Table of band gap and surface energy: films with (010) faces that contain tellurium

The band gap and surface energy of 6 films with (010) faces that contain tellurium were computed in VASP at the PBEsol level and are listed here.

| crystal | crystal structure | film | band gap (eV) | surface energy (J/m²) |
|---|---|---|---|---|
| Ta2GeTe(010) | Imm2 | 3.6 Å | 0.000 | 1.7 |
| Pb4Te2SeS(010) | C2/m | 6.6 Å | 0.000 | 0.5 |
| RbHfAgTe3(010) | P2_1/m | 6.2 Å | 0.000 | 0.5 |
| Sn2Pb3Te3Se2(010) | Imm2 | 12.5 Å | 0.544 | 0.2 |
| BiSb3Te4Se2(010) | Cm | 4.2 Å | 1.252 | 0.3 |
| ZnCd2Te3(010) | Imm2 | 13.5 Å | 1.284 | 0.3 |

At 1.7 J/m², the surface energy of Ta2GeTe(010) is the highest in the set, and at 0.2 J/m², that of Sn2Pb3Te3Se2(010) is the lowest. Crystals with a higher surface energy mostly have a smaller band gap. Compare ZnCd2Te3(010) with Sn2Pb3Te3Se2(010): the surface energy is 0.3 J/m² against 0.2 J/m², while the band gap is 1.284 eV against 0.544 eV, so ZnCd2Te3(010) has the larger band gap despite the higher surface energy. The 3 crystals that contain selenium have a mean surface energy of 0.3 J/m², the others one of 0.8 J/m².